For 13 crystals of three elements, the formation energy, volume per atom, density and band gap were calculated in SIESTA at the WC level and are listed in the table.

| crystal | structure | formation energy (eV/atom) | volume per atom (Å³) | density (g/cm³) | band gap (eV) |
|---|---|---|---|---|---|
| LaLuO3 | I4/mcm | -3.50 | 14.40 | 8.346 | 2.264 |
| Sr2SO | Pmma | -2.47 | 21.51 | 4.309 | 1.163 |
| Sr2BrN | R-3m | -1.68 | 23.87 | 4.681 | 1.973 |
| MgCd3O4 | Pm | -1.46 | 15.22 | 5.804 | 0.280 |
| CaCd2S3 | Cmmm | -0.85 | 23.68 | 4.220 | 0.000 |
| Rb2Co3S4 | Fmmm | -0.78 | 21.18 | 4.146 | 0.740 |
| HfPt4Si3 | Pm | -0.73 | 16.16 | 13.396 | 0.000 |
| TiRuTe | half-Heusler | -0.52 | 19.06 | 8.031 | 0.757 |
| Co2Ni3Si10 | I4/mmm | -0.49 | 12.86 | 4.947 | 0.000 |
| K4ZnAs2 | C222_1 | -0.47 | 32.69 | 2.696 | 0.878 |
| In2SbAs | R3m | -0.11 | 31.97 | 5.537 | 0.000 |
| CuAgSn2 | Pnnm | 0.05 | 20.70 | 8.201 | 0.000 |
| InNiCu | P3m1 | 0.26 | 14.54 | 9.024 | 0.000 |

The mean band gap is 1.236 eV for the 3 crystals that contain oxygen and 0.435 eV for all others. The band gap mostly runs against the formation energy. A crystal whose formation energy is higher usually has a smaller band gap. K4ZnAs2 and CaCd2S3 break the pattern. K4ZnAs2 has the higher formation energy, -0.47 eV/atom to -0.85 eV/atom, but its band gap is larger, 0.878 eV to 0.000 eV.